**Minimum direct gaps for crystals that contain titanium**

This table holds calculated minimum direct gaps for 11 crystals that contain titanium. The calculations used PBEsol as implemented in GPAW 26.7.0. The crystal structures were relaxed beforehand with PBE. The mean atomic mass requires no calculation beyond the formula.

| crystal | structure | minimum direct gap (eV) | mean atomic mass (u) |
|---|---|---|---|
| Zr3TiO8 | I-42m | 3.42 | 37.46 |
| TiSiO4 | P-3m1 | 3.25 | 23.32 |
| LiTi2BiO6 | Pmm2 | 3.09 | 40.76 |
| BaTiO3 | R3m | 3.03 | 46.64 |
| Zr2TiPb3O9 | Cm | 2.81 | 66.39 |
| ZrTi3O8 | P1 | 2.64 | 30.23 |
| PbTiO3 | R3m | 2.46 | 60.61 |
| ZrTiO4 | P-4m2 | 2.41 | 33.85 |
| ZrTiZn2O6 | C2/m | 2.41 | 36.58 |
| Zr2TiO6 | Immm | 1.76 | 36.26 |
| HfTiSi8C10 | Cm | 0.94 | 28.56 |

The mean atomic mass and the minimum direct gap show no consistent connection here.